Table: densities of states near the Fermi level of crystals of two elements

Listed below are the densities of states near the Fermi level of 11 crystals of two elements, as calculated with r2SCAN in VASP. Before these calculations, all structures were relaxed with r2SCAN+rVV10. No calculation is involved in the mean atomic mass. It is fixed by the formula.

| crystal | structure | mean atomic mass (u) | DOS within 0.2 eV of the Fermi level (states/eV per atom) |
|---|---|---|---|
| MoS2 | P6_3mc | 53 | 0.388 |
| Se2C | P6_3/mmc | 57 | 0.594 |
| ReCl6 | R-3 | 57 | 0.511 |
| Ge3C | Imm2 | 57 | 0.061 |
| AuO2 | Fmmm | 76 | 0.758 |
| RuSe4 | C2/m | 83 | 0.272 |
| Nb4Te3 | R-3m | 108 | 0.922 |
| HgS | rock salt | 116 | 0.427 |
| PtSe2 | CdI2 type | 118 | 0.130 |
| In4Te3 | R-3m | 120 | 0.453 |
| ReTe2 | P6_3/mmc | 147 | 0.703 |

The density of states near the Fermi level does not follow the mean atomic mass in any clear way in this set. Looking at the density of states near the Fermi level column, the values range from 0.061 states/eV per atom for Ge3C up to 0.922 states/eV per atom for Nb4Te3.